Calculations were carried out with VASP 6.6.1 at the PBE level for 17 crystals of space group P-6 that contain selenium. The lattice parameter a and formation energy obtained are listed below. The mean atomic mass was determined from the formula of each crystal, not from the calculations.

| crystal | a (Å) | mean atomic mass (u) | formation energy (eV/atom) |
|---|---|---|---|
| Sc3CuTeSeS3 | 8.874 | 55.69 | −1.1166 |
| Ba2CuSe3 | 7.566 | 95.85 | −1.0470 |
| CaMgGeSe3 | 6.959 | 62.32 | −0.8900 |
| CaCdGeSe3 | 7.045 | 77.01 | −0.6493 |
| CaZnGeSe3 | 6.911 | 69.17 | −0.6122 |
| CaHgSnSe3 | 7.402 | 99.38 | −0.5896 |
| CaHgGeSe3 | 7.135 | 91.70 | −0.5798 |
| BaHgPbSe3 | 7.623 | 130.34 | −0.5586 |
| CaCuGeSe3 | 6.667 | 68.86 | −0.5213 |
| CaHgPbSe3 | 7.494 | 114.13 | −0.5008 |
| MgHgPbSe3 | 7.293 | 111.50 | −0.3202 |
| CdW6PbSe6 | 9.018 | 135.46 | −0.1616 |
| CdW6SnSe6 | 8.774 | 129.14 | −0.1311 |
| CdHgPbSe3 | 7.315 | 126.19 | −0.1071 |
| Ca2Hg2SeC | 7.627 | 95.39 | −0.0948 |
| HgW6SiSe6 | 8.685 | 128.97 | −0.0152 |
| ZnW6SiSe6 | 8.299 | 119.31 | −0.0025 |

The extremes of the formation energy are given by ZnW6SiSe6 with −0.0025 eV/atom at the upper end and by Sc3CuTeSeS3 with −1.1166 eV/atom at the lower end. A higher formation energy is, in most cases, accompanied by a higher mean atomic mass. Not every pair fits. For Ca2Hg2SeC the formation energy is −0.0948 eV/atom and the mean atomic mass is 95.39 u. For BaHgPbSe3 they are −0.5586 eV/atom and 130.34 u. The mean atomic mass of Ca2Hg2SeC is lower, although its formation energy is higher.